## Calculated volume per atom, band gap and formation energy of crystals of space group I-4

The volume per atom, band gap and formation energy given here for 12 crystals of space group I-4 are calculated values, obtained with PBEsol in the unnamed plane-wave code.

| crystal | volume per atom (Å³) | band gap (eV) | formation energy (eV/atom) |
|---|---|---|---|
| NaGa2AgTe4 | 31.676 | 0.7 | −0.353 |
| AlAgSiTe4 | 29.541 | 0.9 | −0.189 |
| ScBiO4 | 26.677 | 2.2 | −1.648 |
| ScSbO4 | 26.449 | 3.7 | −2.053 |
| NaGaSnS4 | 25.468 | 2.4 | −0.710 |
| ScAsO4 | 22.660 | 4.8 | −2.203 |
| GaInAg2S4 | 22.376 | 0.6 | −0.485 |
| ScPO4 | 21.652 | 5.3 | −2.875 |
| Sm2NbVO8 | 12.502 | 0.0 | −2.931 |
| SrMgMoPbO6 | 12.310 | 2.1 | −2.300 |
| Sc2TaVO8 | 10.540 | 2.4 | −3.065 |
| HfTiGe2O8 | 9.843 | 2.7 | −2.487 |

A larger volume per atom is in general accompanied by a higher formation energy. The tendency is not followed by ScSbO4 and GaInAg2S4. Although the volume per atom of ScSbO4 is larger (26.449 Å³ against 22.376 Å³), its formation energy is lower than that of GaInAg2S4 (−2.053 eV/atom against −0.485 eV/atom).